### Point defects in crystals that contain caesium: maximum gap near the Fermi level and change in volume per atom

This table holds calculated maximum gap near the Fermi level and change in volume per atom for 10 point defects in crystals that contain caesium. The method was PBE, and the program VASP.

\begin{tabular}{lrrrr}
\hline
crystal & crystal structure & defect & max. gap near the Fermi level (eV) & change in volume (\%) \\
\hline
Cs2InAgCl6 & Fm-3m & Ga-doped, cell of 40 atoms & 0.94 & -1.536 \\
CsHgF3 & cubic perovskite & Ca-doped, cell of 35 atoms & 1.21 & -0.851 \\
Cs2SnI3Br3 & Fmm2 & 8.33\% S & 0.70 & 0.169 \\
Cs4PdPtC4 & P-3m1 & Ag-doped, cell of 40 atoms & 1.27 & 0.909 \\
Cs2CdPbCl6 & P4/mmm & Se-doped, cell of 40 atoms & 1.71 & 0.953 \\
CsLaZnTe3 & Cmcm & 25\% Al & 1.46 & 1.153 \\
Cs2LiLuCl6 & Fm-3m & Bi-doped, cell of 40 atoms & 4.32 & 1.413 \\
CsCdF3 & R-3m & 25\% Au, +3\% biaxial strain in the (111) plane & 1.03 & 1.424 \\
CsLaS2 & R-3m & Sb-doped, cell of 28 atoms & 1.42 & 2.458 \\
Cs4SnS4 & P-43m & Cl-doped, cell of 36 atoms & 0.93 & 4.208 \\
\hline
\end{tabular}

No clear connection between the change in volume per atom and the maximum gap near the Fermi level is apparent in these data. The change in volume per atom ranges from -1.536 % for Ga-doped Cs2InAgCl6 to 4.208 % for Cl-doped Cs4SnS4.